The values in this table were calculated, not taken from elsewhere: effective electron mass and minimum direct gap for 19 crystals of four elements, from PBEsol+D3 runs in SIESTA. Before these runs, the structures had already been relaxed with r2SCAN.

```
crystal,structure,electron mass (mₑ),minimum direct gap (eV)
Ba3AsPO8,R3m,0.50,4.53
K2CaC2O6,R-3m,1.07,4.36
RbSn2P3O12,R-3,0.54,3.52
RbSn2N3O12,R-3,1.09,2.54
Al2Ga3InN6,R3,0.20,2.05
RbSn2Sb3O12,R-3,0.38,1.88
La4SeS3O4,Cm,0.51,1.71
Mg2Ge2N3Cl3,R3,0.37,1.68
AlGaAg2S4,I-4,0.19,1.64
InSiCN,P3m1,0.22,1.63
Ga2In2GeO8,C2/m,0.23,1.42
AlGa2In3P6,Pm,0.10,1.15
Zn2Ge2N3Cl3,R3,0.21,1.14
AlGaAg2Se4,I-4,0.10,0.88
AlGaAg2Te4,I-4,0.08,0.75
Zn3CdHgSe5,Imm2,0.06,0.56
Zn3Hg2SeS4,R3m,0.08,0.43
Cd6TeSe3S2,Pm,0.06,0.38
Hg2Ge2N3Cl3,R3,0.12,0.38
```

There was a general tendency for a larger minimum direct gap to go with a larger effective electron mass. AlGaAg2Te4 and Hg2Ge2N3Cl3 did not fit this. The minimum direct gap of AlGaAg2Te4 was larger (0.75 eV against 0.38 eV), but its effective electron mass was smaller, 0.08 mₑ against 0.12 mₑ. Averaged over the 7 crystals that contain oxygen, the minimum direct gap was 2.85 eV. For the others the mean was 1.06 eV.